The table below lists the minimum direct gap, electron affinity and ionisation energy of 10 films that contain gallium, calculated at the SCAN level with GPAW. Relaxed structures from PBE served as the starting point for these calculations.

| crystal | crystal structure | film | minimum direct gap (eV) | electron affinity (eV) | ionisation energy (eV) |
|---|---|---|---|---|---|
| Ga2O3(100) | C2/m | 18.2 Å | 2.5 | 4.9 | 7.443 |
| Al3GaAs3P(010) | Cm | 4.0 Å | 2.4 | 3.7 | 5.884 |
| AlGa2AsP2(11-20) | P3m1 | 4.0 Å | 2.3 | 3.7 | 5.865 |
| Al2Ga3As5(100) | Imm2 | 4.1 Å | 2.0 | 3.7 | 5.639 |
| AlGa2As2P(11-20) | P3m1 | 8.0 Å | 1.8 | 4.1 | 5.480 |
| Ga2InAsP2(100) | – | 8 Å, As at the surface | 1.6 | 3.9 | 5.377 |
| AlGa4P5(100) | Imm2 | 7.8 Å | 1.6 | 4.1 | 5.747 |
| Ga3AsP2(010) | Imm2 | 17.8 Å | 1.6 | 4.2 | 5.362 |
| Ga4In2SbAsP4(100) | – | 8 Å, Sb at the surface | 1.5 | 3.8 | 5.190 |
| AlGa2As3(11-20) | P3m1 | 6.1 Å | 0.8 | 4.8 | 5.365 |

Ga2O3(100) shows the largest minimum direct gap in the table, at 2.5 eV, whilst AlGa2As3(11-20) shows the smallest, at 0.8 eV. A higher ionisation energy tends to go with a larger minimum direct gap, although not in every case. This does not hold for every pair. AlGa4P5(100) has the higher ionisation energy (5.747 eV against 5.480 eV for AlGa2As2P(11-20)), yet its minimum direct gap is smaller: 1.6 eV against 1.8 eV.